The table lists the bulk modulus, Debye temperature, longitudinal speed of sound and density of 10 crystals that contain platinum, as calculated with PET-MAD-S 1.6 in UPET.

| crystal | structure | bulk modulus (GPa) | elastic Debye temperature (K) | longitudinal speed of sound (km/s) | density (g/cm³) |
|---|---|---|---|---|---|
| Cs2PtI6 | Fm-3m | 9 | 100.7 | 1.807 | 5.32 |
| Sr2CdPt | R3m | 35 | 147.5 | 3.026 | 5.51 |
| Cs2PtClF5 | I4mm | 15 | 149.5 | 2.283 | 4.97 |
| Zn2InCd3Pt2 | I4mm | 101 | 178.0 | 3.362 | 11.46 |
| Pt2Te2SeS | Pm | 39 | 186.7 | 2.809 | 8.92 |
| Ag3Pt | Pmmm | 110 | 204.4 | 3.436 | 12.85 |
| YPt2 | cubic Laves | 152 | 279.9 | 4.157 | 14.28 |
| TiPtGe2 | Pmn2_1 | 122 | 306.2 | 4.474 | 9.64 |
| PtIrMo6 | P-4m2 | 214 | 328.6 | 4.945 | 12.98 |
| VPt2 | Immm | 219 | 332.6 | 4.565 | 16.93 |

The bulk modulus mostly increases along with the Debye temperature. Cs2PtClF5 does not follow this tendency. Compared with Sr2CdPt, it has the higher Debye temperature (149.5 K against 147.5 K), but the lower bulk modulus (15 GPa against 35 GPa). Among the crystals listed, the bulk modulus is highest for VPt2 at 219 GPa and lowest for Cs2PtI6 at 9 GPa.